For 12 crystals of space group Cc I calculated the band gaps with PBEsol, using ABINIT, and collected the results in the table below. The mean atomic mass is listed for reference. It is fixed by the composition, not computed.

| crystal | band gap (eV) | mean atomic mass (u) |
|---|---|---|
| TiSiN2O | 2.525 | 23.99 |
| NbCuSO2 | 0.274 | 44.10 |
| Al2GaAs3 | 1.346 | 58.08 |
| Al2InN3 | 2.044 | 35.13 |
| Al3GaP4 | 1.458 | 34.32 |
| Si2Ge3Sn | 0.355 | 65.46 |
| Be3Te2S | 1.822 | 52.38 |
| Al2GaP3 | 1.462 | 36.10 |
| P2Te2O9 | 3.610 | 35.47 |
| Al3BP4 | 0.944 | 26.96 |
| TiSiP2O | 0.000 | 30.78 |
| LiNbSO2 | 0.713 | 32.78 |

In this table I can't see any clear relation between mean atomic mass and band gap. If you sort by band gap, P2Te2O9 comes out on top with 3.610 eV and TiSiP2O at the bottom with 0.000 eV.

Expect the PBEsol band gaps to be somewhat smaller than measured ones.